# Crystals of space group P-43m: density, shear modulus, formation energy and transverse speed of sound

This table covers 14 crystals of space group P-43m. For each, it gives the density, shear modulus, formation energy and transverse speed of sound. We calculated them with PBE in the unnamed plane-wave code.

| crystal | density (g/cm³) | shear modulus (GPa) | formation energy (eV/atom) | transverse speed of sound (km/s) |
|---|---|---|---|---|
| Na3Li5Se4 | 2.692 | 10 | −1.14 | 1.944 |
| Lu3ScAu4Sn4 | 10.471 | 42 | −0.78 | 1.998 |
| LuSc3Au4Sn4 | 9.290 | 43 | −0.77 | 2.161 |
| Mg3ZnSe4 | 3.615 | 18 | −1.11 | 2.234 |
| Ge3As4 | 5.105 | 29 | 0.00 | 2.364 |
| Zn3CdO4 | 5.796 | 33 | −1.29 | 2.379 |
| In4P3N | 4.997 | 32 | −0.06 | 2.546 |
| Y4Ni3PtSb4 | 7.566 | 52 | −0.97 | 2.632 |
| Zr4NiPd3Sn4 | 7.956 | 59 | −0.76 | 2.732 |
| Zr4Ni3PdSn4 | 7.765 | 68 | −0.71 | 2.954 |
| GaIn3N4 | 6.549 | 61 | 0.02 | 3.039 |
| Si3Ge4Sn | 4.314 | 47 | 0.07 | 3.287 |
| Ga3InN4 | 6.183 | 85 | −0.25 | 3.702 |
| Si7Sn | 2.960 | 53 | 0.08 | 4.248 |

- There is a trend between the shear modulus and the transverse speed of sound. Crystals with a higher shear modulus mostly show a higher transverse speed of sound.
- Lu3ScAu4Sn4 and Ge3As4 go against this trend. Lu3ScAu4Sn4 has the higher shear modulus of the two, 42 GPa against 29 GPa. Yet its transverse speed of sound is lower: 1.998 km/s against 2.364 km/s.
- The transverse speed of sound ranges from 1.944 km/s for Na3Li5Se4 to 4.248 km/s for Si7Sn.
- Y4Ni3PtSb4 and Si7Sn have nearly the same shear modulus, 52 GPa and 53 GPa. Their transverse speed of sound differs clearly: 2.632 km/s against 4.248 km/s.